Each of the 11 point defects in crystals that contain aluminium below appears with its outward shift of the neighbours and defect formation energy. The values come from calculations with r2SCAN in the unnamed code.

| crystal | crystal structure | defect | mean outward shift of neighbours (Å) | defect formation energy (eV) |
|---|---|---|---|---|
| Al3Ga4Sb7 | R3m | Sb-on-Ga antisite (site 4 of 4), cell of 42 atoms | 0.3 | 2.1 |
| Sc3AlGa2N6 | Cm | Ga vacancy (site 1 of 2), cell of 35 atoms | 0.3 | 6.9 |
| La2Al2GaAs | Imm2 | As-on-Ga antisite, cell of 30 atoms | 0.1 | -0.2 |
| AlCu | C2/m | Al-on-Cu antisite (site 1 of 3), cell of 30 atoms | 0.1 | 0.5 |
| Al2AsP | P3m1 | P-on-Al antisite (site 3 of 6), cell of 48 atoms | 0.1 | 3.1 |
| Al4GaP5 | Imm2 | P-on-Al antisite (site 2 of 2), cell of 30 atoms | 0.0 | 3.5 |
| TiNbAl2Ru4 | R-3m | Al vacancy, cell of 31 atoms | 0.0 | 5.5 |
| Zn3Al2Pt3 | Pm | Pt vacancy (site 2 of 3), cell of 31 atoms | 0.0 | 1.7 |
| Ti5AlSb2 | I4/mcm | Ti-on-Al antisite, cell of 32 atoms | 0.0 | 2.0 |
| AlGa4In3P8 | Pm | In vacancy (site 1 of 3), cell of 31 atoms | -0.1 | 4.4 |
| ScAlGaInO6 | R3 | Al-on-In antisite, cell of 40 atoms | -0.2 | -3.2 |

The outward shift of the neighbours varies from crystal to crystal without any evident link to the defect formation energy. The Al-on-In antisite in ScAlGaInO6 has the lowest defect formation energy of the set and the Ga vacancy in Sc3AlGa2N6 the highest, with -3.2 eV and 6.9 eV. These energies describe neutral defects, for atoms exchanged with the pure elements.